### Germanium vacancies: computed maximum gap near the Fermi level and defect formation energy

The table lists the maximum gap near the Fermi level and defect formation energy of 8 germanium vacancies, which we calculate with PBE in VASP 6.6.1.

| crystal | crystal structure | defect | max. gap near the Fermi level (eV) | defect formation energy (eV) |
|---|---|---|---|---|
| Ge3As4 | P-43m | Ge vacancy, cell of 27 atoms | 0.32 | 0.614 |
| MgGeP2 | I-42d | Ge vacancy, cell of 31 atoms | 0.90 | 2.755 |
| GeS2 | I-42d | Ge vacancy, cell of 23 atoms | 1.67 | 3.150 |
| Si3Ge3N8 | R-3m | Ge vacancy (4-fold site), cell of 27 atoms | 2.16 | 7.555 |
| MgZnGe2O6 | R3 | Ge vacancy (site 1 of 2), cell of 39 atoms | 2.31 | 9.877 |
| ZnGeP2 | I-42d | Ge vacancy, cell of 31 atoms | 0.72 | 4.108 |
| SiGeN2O | Cm | Ge vacancy, cell of 29 atoms | 2.62 | 9.588 |
| MgZnGeO4 | I2_12_12_1 | Ge vacancy, cell of 27 atoms | 1.68 | 10.966 |

The defect formation energy and the maximum gap near the Fermi level tend to move together: where the defect formation energy is higher, the maximum gap near the Fermi level is usually larger too. The Ge vacancy in MgZnGeO4 departs from this tendency. Its defect formation energy is higher than that of the Ge vacancy in SiGeN2O (10.966 eV against 9.588 eV), but its maximum gap near the Fermi level is smaller (1.68 eV against 2.62 eV). The mean maximum gap near the Fermi level is 2.20 eV among the 3 crystals that contain oxygen and 1.15 eV among the others.